## Computed elastic constant C12, transverse speed of sound and shear modulus for crystals of space group P4/mmm that contain rhodium

Calculations with PET-OMat-S in UPET have now been completed for 15 crystals of space group P4/mmm that contain rhodium, and the table presents the resulting elastic constant C12, transverse speed of sound and shear modulus. It should be stated that calculations of this kind do not establish whether all of these crystals can be made, and some of them exist only on paper.

| crystal | C12 (GPa) | transverse speed of sound (km/s) | shear modulus (GPa) |
|---|---|---|---|
| Al6PtRh4Ir | 121.5 | 2.51 | 60.8 |
| Ti3Rh2Mo | 181.0 | 2.54 | 52.2 |
| Al6NiPtRh4 | 120.2 | 2.81 | 67.1 |
| Al6CoPtRh4 | 120.6 | 2.91 | 72.5 |
| Al3RhIr2 | 159.9 | 2.97 | 101.7 |
| RhW | 99.0 | 3.02 | 145.3 |
| AlRh2Ir | 122.4 | 3.09 | 119.9 |
| Al4Ni3Rh | 159.3 | 3.10 | 61.9 |
| Co2NiRh | 12.8 | 3.16 | 98.4 |
| TaRh6W | 191.1 | 3.25 | 148.1 |
| Co2RhRu | 90.4 | 3.33 | 120.6 |
| Al8Co3Ni4Rh | 131.3 | 3.35 | 70.3 |
| TaNbRh6 | 179.8 | 3.37 | 142.2 |
| NbCo2Rh | 180.6 | 3.54 | 125.0 |
| Al3Rh2Ru | 113.1 | 3.73 | 110.6 |

A comparison of elastic constant C12 and shear modulus across the table reveals no clear trend. Of the crystals in the table, TaRh6W has the highest elastic constant C12, at 191.1 GPa, and Co2NiRh the lowest, at 12.8 GPa. For Ti3Rh2Mo and NbCo2Rh, the elastic constants C12 agree closely, at 181.0 GPa and 180.6 GPa, whereas the shear moduli, 52.2 GPa and 125.0 GPa, are clearly distinct.